This table brings together 11 crystals of space group P3m1 and reports their formation energy, elastic constant C12, elastic constant C33 and elastic constant C11, which we compute with MACE-MPA-0 in MACE 0.3.16.

```
crystal,formation energy (eV/atom),C12 (GPa),C33 (GPa),C11 (GPa)
MgHg2Te3,-0.42,26.85,60.2,59
AlGa4InSb6,-0.15,34.64,97.0,80
GaAlSb2,-0.17,38.02,99.0,87
LiSbSe2,-0.54,39.74,32.8,34
Mg2Zn2SeS3,-1.09,45.84,102.7,94
NbCdSb2,0.30,46.95,85.6,36
SiGe7,0.01,50.21,161.7,138
InAuS2,-0.24,53.55,35.2,57
LiMgGa2Ge2,-0.15,59.15,61.0,44
InCuAg,0.09,74.50,106.3,131
TaNbAsP,-0.75,109.48,413.1,270
```

The elastic constant C12 and the formation energy show no clear relation in this table. Of all entries, NbCdSb2 shows the highest formation energy (0.30 eV/atom), while Mg2Zn2SeS3 shows the lowest (-1.09 eV/atom). The 3 crystals that contain magnesium have a mean formation energy of -0.55 eV/atom, the others one of -0.18 eV/atom.